### A table of crystals that contain sulfur with their density of states near the Fermi level and net spin moment per atom

This table holds calculated density of states near the Fermi level and net spin moment per atom for 6 crystals that contain sulfur. The method was LDA, run in Quantum ESPRESSO. The mean atomic mass is not a calculated result. It follows directly from the formula.

```json
[
  {"crystal": "CoS2", "structure": "Pnnm", "mean atomic mass (u)": 41.02, "DOS within 0.2 eV of the Fermi level (states/eV per atom)": 0.876, "net moment per atom (μB)": 0.001},
  {"crystal": "LiFeS2", "structure": "P-3m1", "mean atomic mass (u)": 31.73, "DOS within 0.2 eV of the Fermi level (states/eV per atom)": 0.866, "net moment per atom (μB)": 0.247},
  {"crystal": "VMnS4", "structure": "Cmmm", "mean atomic mass (u)": 39.02, "DOS within 0.2 eV of the Fermi level (states/eV per atom)": 0.791, "net moment per atom (μB)": 0.245},
  {"crystal": "MnS", "structure": "rock salt", "mean atomic mass (u)": 43.50, "DOS within 0.2 eV of the Fermi level (states/eV per atom)": 0.779, "net moment per atom (μB)": 1.782},
  {"crystal": "CrS2", "structure": "I-42d", "mean atomic mass (u)": 38.71, "DOS within 0.2 eV of the Fermi level (states/eV per atom)": 0.709, "net moment per atom (μB)": 0.574},
  {"crystal": "SrFeSO2", "structure": "P4/mmm", "mean atomic mass (u)": 41.50, "DOS within 0.2 eV of the Fermi level (states/eV per atom)": 0.337, "net moment per atom (μB)": 0.704}
]
```

MnS has the largest net spin moment per atom in the table, at 1.782 μB. CoS2 has the smallest net spin moment per atom, at 0.001 μB. Compare the net spin moment per atom with the density of states near the Fermi level. In most cases the crystal whose net spin moment per atom is larger has the lower density of states near the Fermi level. Compare LiFeS2 and VMnS4. LiFeS2 has the larger net spin moment per atom, 0.247 μB against 0.245 μB. But its density of states near the Fermi level, 0.866 states/eV per atom, is higher than the 0.791 states/eV per atom of VMnS4.